For 12 point defects in crystals that contain tin, the outward shift of the neighbours, maximum shift of a host atom and defect formation energy were computed at the r2SCAN level with the unnamed code. The table gives the results.

```
crystal      crystal structure                                                       defect  mean outward shift of neighbours (Å)  max. shift of a host atom (Å)  defect formation energy (eV)
Si4Sn3C3                   R3m                    C vacancy (site 3 of 3), cell of 29 atoms                                -1.311                            1.3                        -2.087
Au2SnS3                     Cc                   Au vacancy (site 2 of 2), cell of 35 atoms                                -0.716                            1.0                         1.116
BeCdSn2As4               I-42m                                 Be vacancy, cell of 31 atoms                                -0.149                            0.2                         2.249
CuAuSn2                  P-6m2                          Cu-on-Au antisite, cell of 32 atoms                                -0.082                            0.1                         0.409
CuPd2Sn                 P4/mmm                                 Cu vacancy, cell of 31 atoms                                -0.011                            0.1                         0.315
SiGeSn                    P3m1  Ge-on-Si antisite (next to 3 Ge and 1 Sn), cell of 24 atoms                                 0.035                            0.0                        -0.216
Nb4Sn3                  I4/mmm           Sn-on-Nb antisite (14-fold site), cell of 35 atoms                                 0.054                            0.2                         2.285
Nb3Sn                    Pm-3n                          Sn-on-Nb antisite, cell of 32 atoms                                 0.055                            0.1                         0.064
Sn4TeSe2S5                  Cm                    S vacancy (site 4 of 4), cell of 23 atoms                                 0.072                            0.6                         1.582
Ba4Zr3SnO12             P4/mmm                   Zr vacancy (site 1 of 2), cell of 39 atoms                                 0.086                            0.2                        17.790
SnC                        R3m                   Sn vacancy (site 4 of 4), cell of 31 atoms                                 0.102                            0.3                         5.979
Ge2Sn3C                   P3m1                           Ge-on-C antisite, cell of 24 atoms                                 0.269                            0.3                        -2.655
```

No crystal in the table exceeds the outward shift of the neighbours of the Ge-on-C antisite in Ge2Sn3C, and none falls below that of the C vacancy in Si4Sn3C3. Sorting the crystals by defect formation energy gives no recognizable pattern in the outward shift of the neighbours. The pure elements serve as the source and sink of atoms for the defect energies, and the defects carry no charge.